## Crystals of space group I4/mmm: volume per atom and density

Values of volume per atom and density for 8 crystals of space group I4/mmm follow. They were calculated with PBE in the unnamed plane-wave code. The mean atomic mass requires no calculation, only the formula.

```
crystal   mean atomic mass (u)  volume per atom (Å³)  density (g/cm³)
SiB5                        14                   8.9            2.553
Si5N                        26                  15.2            2.806
SrAl4Bi2                    88                  36.6            3.980
Zn2SbO4                     45                  13.3            5.628
MgTl2S2                     99                  26.4            6.246
In2BiN2                     93                  23.3            6.648
Zr4HfC3                     72                  16.0            7.530
GaTl2                      159                  27.5            9.633
```

Crystals with a higher density mostly have a higher mean atomic mass. The trend does not hold for Zr4HfC3 and MgTl2S2. Zr4HfC3 has the higher density, 7.530 g/cm³ against 6.246 g/cm³, but its mean atomic mass is lower, 72 u against 99 u. MgTl2S2 has heavier atoms yet is less dense than Zr4HfC3, because they take up more room: 26.4 Å³ per atom against 16.0 Å³. Of all entries, GaTl2 has the highest density and SiB5 the lowest density, at 9.633 g/cm³ and 2.553 g/cm³.

With PBE, volumes usually come out a little above measured ones and densities a little below.